**Computed degree of spin polarisation near the Fermi level and net spin moment per atom for crystals that contain manganese**

The table holds 12 crystals that contain manganese. It lists their degree of spin polarisation near the Fermi level and net spin moment per atom. CP2K was used to compute these with LDA. The structures used here come from a relaxation with rev-vdW-DF2. The mean atomic mass is not a calculated result. It follows from the formula.

```
crystal                    degree of spin polarisation (%)  mean atomic mass (u)  net moment per atom (μB)
Mg2Mn2Te2SeS (P4mm)                                      3                 65.59                     1.224
MnGeO2 (C2/m)                                           18                 39.89                     1.178
MnZnO2 (P4mm)                                           24                 38.08                     0.989
Mn2BiP2 (P6_3/mmc)                                      38                 76.16                     0.988
Mn2PbP2 (P6_3/mmc)                                      36                 75.80                     0.945
MnPSe3 (C2/m)                                           44                 64.56                     0.924
Mn2SbP2 (P6_3/mmc)                                      29                 58.72                     0.856
VMnBr2N2 (P-6m2)                                         7                 48.95                     0.832
MnNiSe2 (R3m)                                           52                 67.89                     0.821
MnBiO3 (P4mm)                                           68                 62.38                     0.788
MnBiO3 (cubic perovskite)                                1                 62.38                     0.752
TiMnS2Br2 (Pmm2)                                         7                 54.46                     0.705
```

The net spin moment per atom does not follow the degree of spin polarisation near the Fermi level in any clear way here. Mg2Mn2Te2SeS has the largest net spin moment per atom in the table, at 1.224 μB. TiMnS2Br2 has the smallest, at 0.705 μB.